**Crystals that contain strontium: net spin moments per atom**

This table holds calculated net spin moments per atom for 9 crystals that contain strontium. The calculations used LDA+U as implemented in VASP 6.6.1. Structures: relaxed with PBEsol before these calculations. Unlike the other columns, the mean atomic mass follows directly from the formula.

| crystal | net moment per atom (μB) | mean atomic mass (u) |
|---|---|---|
| SrMnTeO6 (P312) | 0.333 | 40.68 |
| Sr2CoMoO6 (Fm-3m) | 0.300 | 42.61 |
| Sr2CrO4 (I4/mmm) | 0.286 | 41.60 |
| SrHfTi2O6 (R32) | 0.195 | 45.78 |
| Sr3ZrTiRuO9 (P3m1) | 0.134 | 43.13 |
| SrReTeO6 (P312) | 0.115 | 55.27 |
| Sr2VSbO6 (Amm2) | 0.079 | 44.39 |
| BaSrVSbO6 (Pm) | 0.074 | 49.36 |
| Sr2RhO4 (I4/mmm) | 0.051 | 48.88 |

Where the net spin moment per atom is larger, the mean atomic mass is usually lower. Compare SrReTeO6 and Sr2RhO4: net spin moment per atom 0.115 μB against 0.051 μB, mean atomic mass 55.27 u against 48.88 u. Despite the larger net spin moment per atom, SrReTeO6 has the higher mean atomic mass.